### Table of Drude plasma energy and product of resistivity and mean free path for crystals that contain indium

Listed here are 8 crystals that contain indium together with their Drude plasma energy and product of resistivity and mean free path, which were obtained from PBEsol calculations in GPAW.

```
crystal      structure  Drude plasma energy (eV)  resistivity × mean free path (×10⁻¹⁶ Ω m²)
Al3In       Cu3Au type                      11.9                                         5.6
AlIn3       Cu3Au type                      11.1                                         6.3
InCuAu    half-Heusler                       8.2                                         8.4
InTl              R-3m                       9.3                                         8.5
InAuBi    half-Heusler                       7.0                                         9.6
InCu2           P6/mmm                       7.4                                        10.9
In2Au     antifluorite                       7.5                                        11.0
InCuAuPd          P3m1                       6.3                                        11.3
```

- Across the table, the product of resistivity and mean free path ranges from 5.6 ×10⁻¹⁶ Ω m² for Al3In to 11.3 ×10⁻¹⁶ Ω m² for InCuAuPd.
- In most cases, a larger product of resistivity and mean free path goes together with a lower Drude plasma energy.
- Compared with InAuBi, In2Au has a larger product of resistivity and mean free path (11.0 ×10⁻¹⁶ Ω m² vs. 9.6 ×10⁻¹⁶ Ω m²) and still a higher Drude plasma energy (7.5 eV vs. 7.0 eV), contrary to the trend.
- The 4 crystals that contain gold have a mean product of resistivity and mean free path of 10.1 ×10⁻¹⁶ Ω m², compared with 7.8 ×10⁻¹⁶ Ω m² for the rest.